Crystals of two elements compared by density and volume per atom

Here are 11 crystals of two elements with their density and volume per atom. The values come from revPBE+D3 calculations run in VASP. Mean atomic mass is just worked out from the formula, so it isn't a computed result like the other columns.

<table>
<tr><th>crystal</th><th>density (g/cm³)</th><th>mean atomic mass (u)</th><th>volume per atom (Å³)</th></tr>
<tr><td>Al2O3 (R-3)</td><td>3.75</td><td>20.39</td><td>9.0</td></tr>
<tr><td>TaN (NiAs type)</td><td>15.11</td><td>97.48</td><td>10.7</td></tr>
<tr><td>GdB2 (P6/mmm)</td><td>8.25</td><td>59.62</td><td>12.0</td></tr>
<tr><td>CaNi2 (cubic Laves)</td><td>5.98</td><td>52.49</td><td>14.6</td></tr>
<tr><td>PtS2 (CdI2 type)</td><td>8.68</td><td>86.40</td><td>16.5</td></tr>
<tr><td>TaSe2 (CdI2 type)</td><td>8.53</td><td>112.96</td><td>22.0</td></tr>
<tr><td>Au2Pb (cubic Laves)</td><td>15.04</td><td>200.38</td><td>22.1</td></tr>
<tr><td>GaAs (zinc blende)</td><td>5.17</td><td>72.32</td><td>23.2</td></tr>
<tr><td>PdBi2 (C2/m)</td><td>11.69</td><td>174.79</td><td>24.8</td></tr>
<tr><td>InTe (rock salt)</td><td>6.55</td><td>121.21</td><td>30.7</td></tr>
<tr><td>TlBi2 (P6/mmm)</td><td>10.56</td><td>207.45</td><td>32.6</td></tr>
</table>

Going up in volume per atom, the mean atomic mass mostly goes up as well: a larger volume per atom tends to come with a higher mean atomic mass. It doesn't hold for CaNi2 and TaN. With 14.6 Å³ against 10.7 Å³, CaNi2 has the larger volume per atom of the two, yet its mean atomic mass (52.49 u) is lower than that of TaN (97.48 u). A similar volume per atom doesn't mean a similar mean atomic mass here. TaSe2 and Au2Pb have 22.0 Å³ and 22.1 Å³, but 112.96 u and 200.38 u.